For 8 crystals of space group C2/c that contain fluorine, the table gives the volume per atom and band gap on the k-point mesh as calculated with PBE+U. The calculations were run in VASP 6.6.1. A gap below 0.1 eV counts as zero.

```
crystal    volume per atom (Å³)  gap on the k-point mesh (eV)
LiNi2PbF9                  12.5                          0.15
MnAsO2F2                   13.2                          0.69
MnSbO2F2                   13.9                          0.62
Fe2AgF7                    14.1                          1.78
CrBiO2F2                   14.3                          2.03
MnBiO2F2                   14.4                          1.03
KMnFeF6                    16.8                          2.04
Rb3V2O2F7                  17.6                          2.89
```

As a general tendency, the band gap on the k-point mesh and the volume per atom rise together: crystals whose band gap on the k-point mesh is larger usually have a larger volume per atom. One exception is MnAsO2F2 compared with MnSbO2F2: its band gap on the k-point mesh is larger, 0.69 eV against 0.62 eV, but its volume per atom of 13.2 Å³ is smaller than the 13.9 Å³ of MnSbO2F2. The series MnAsO2F2 13.2 Å³, MnSbO2F2 13.9 Å³, MnBiO2F2 14.4 Å³ differs only in one element, taken further down the same group each time. Along it, the volume per atom increases at every step.